Calculated maximum atomic spin moment and density are tabulated for 13 crystals of space group Fm-3m. Calculations were done with PBEsol in GPAW 26.7.0.

| crystal | max. spin moment of an atom (μB) | density (g/cm³) |
|---|---|---|
| Sr2LuFeO6 | 2.3 | 6.65 |
| Cs2MnTlF6 | 3.6 | 5.59 |
| ZrVCl6 | 2.3 | 2.57 |
| Au3Mo | 0.6 | 16.95 |
| K3CrF6 | 2.7 | 2.86 |
| Ba2TiMnO6 | 2.6 | 6.47 |
| CoNi7 | 1.7 | 9.35 |
| Sr2RuBiO6 | 2.0 | 6.65 |
| ReWPb2O6 | 0.2 | 11.69 |
| Sr2YFeO6 | 2.4 | 5.38 |
| TiMnPb2O6 | 2.6 | 8.80 |
| Sr2CuWO6 | 0.6 | 7.00 |
| GaRu3 | 0.9 | 11.33 |

Of all entries, Au3Mo has the highest density (16.95 g/cm³) and ZrVCl6 the lowest (2.57 g/cm³). A tendency is seen: as the density rises, the maximum atomic spin moment mostly falls. The trend is not followed by Cs2MnTlF6 and ZrVCl6. The density of Cs2MnTlF6 is higher (5.59 g/cm³, against 2.57 g/cm³ for ZrVCl6), while the maximum atomic spin moment of Cs2MnTlF6, at 3.6 μB, is larger than the 2.3 μB of ZrVCl6. Another exception is given by TiMnPb2O6 and Sr2LuFeO6. The density of TiMnPb2O6 is higher, at 8.80 g/cm³ against 6.65 g/cm³, but its maximum atomic spin moment of 2.6 μB is larger than that of Sr2LuFeO6, which is 2.3 μB.